Minimum optical phonon frequency, formation energy, linear thermal expansion coefficient at 300 K and shear modulus of crystals that contain palladium

Below are 14 crystals that contain palladium with their minimum optical phonon frequency, formation energy, linear thermal expansion coefficient at 300 K and shear modulus. All values were calculated with PBEsol using VASP.

| crystal | min. optical phonon at Γ (cm⁻¹) | formation energy (eV/atom) | linear thermal expansion at 300 K (×10⁻⁶/K) | shear modulus (GPa) |
|---|---|---|---|---|
| Ga2Pd (antifluorite) | 160 | -0.44 | 12.0 | 18.6 |
| NbPd2 (Immm) | 137 | -0.46 | 8.7 | 88.4 |
| MgPdBi (half-Heusler) | 134 | -0.49 | 13.0 | 27.9 |
| Pd3Sn (Cu3Au type) | 114 | -0.54 | 12.0 | 67.7 |
| ZrPdSi (Pnma) | 110 | -1.09 | 7.9 | 99.7 |
| Pd3Pb (Cu3Au type) | 96 | -0.30 | 13.0 | 55.5 |
| HfInPd2 (Heusler) | 92 | -0.72 | 11.8 | 40.6 |
| SrPd2P2 (I4/mmm) | 90 | -0.89 | 15.2 | 56.9 |
| YInPd2 (Heusler) | 81 | -0.83 | 15.3 | 34.5 |
| CaPd2Ge2 (I4/mmm) | 78 | -0.74 | 15.6 | 29.7 |
| YPd2Pb (Heusler) | 66 | -0.71 | 20.7 | 25.9 |
| BaPd5 (P6/mmm) | 59 | -0.32 | 11.1 | 49.4 |
| Al3Pd5 (Cmmm) | 55 | -0.86 | 11.4 | 71.0 |
| SrPd2As2 (I4/mmm) | 32 | -0.79 | 17.5 | 37.5 |

On the whole, the linear thermal expansion coefficient at 300 K falls as the shear modulus rises. Compare SrPd2As2 with Ga2Pd: the shear modulus is 37.5 GPa against 18.6 GPa, so higher for SrPd2As2, while the linear thermal expansion coefficient at 300 K of SrPd2As2 is larger, 17.5 ×10⁻⁶/K against 12.0 ×10⁻⁶/K. YPd2Pb has the largest linear thermal expansion coefficient at 300 K (20.7 ×10⁻⁶/K), while ZrPdSi has the smallest linear thermal expansion coefficient at 300 K (7.9 ×10⁻⁶/K).